## Calculated band gap, energy above the bulk and effective electron mass for sheets that contain tin

The band gap, energy above the bulk and effective electron mass shown here were obtained from r2SCAN+D3(BJ) calculations in GPAW for 9 sheets that contain tin.

\begin{tabular}{lrrrr}
\hline
crystal & form & band gap (eV) & energy above the bulk (J/m²) & electron mass (mₑ) \\
\hline
GeSnS4 & 3 layers & 1.53 & 0.296 & 0.25 \\
SnSe2 & 2 layers & 1.03 & 0.303 & 0.31 \\
SnSeS & 4 layers & 0.54 & 0.305 & 0.33 \\
PtSnS4 & single layer & 1.44 & 0.318 & 0.50 \\
PtSn2S6 & 2 layers & 1.71 & 0.325 & 0.70 \\
Zr2PtSnS8 & single layer & 1.22 & 0.333 & 0.41 \\
SnO2 & 5 layers & 2.44 & 0.411 & 0.28 \\
ZnSn5O6 & single layer & 2.97 & 0.429 & 1.49 \\
SnH4N2F2 & 2 layers & 4.09 & 0.522 & 0.42 \\
\hline
\end{tabular}

SnH4N2F2 had the largest band gap of all the crystals, 4.09 eV, whereas the band gap of SnSeS was the smallest, 0.54 eV. Crystals with a larger band gap tended to have a higher energy above the bulk as well. The trend was broken by GeSnS4 and SnSeS: although the band gap of GeSnS4 (1.53 eV) was larger than that of SnSeS (0.54 eV), its energy above the bulk (0.296 J/m²) was lower than that of SnSeS (0.305 J/m²).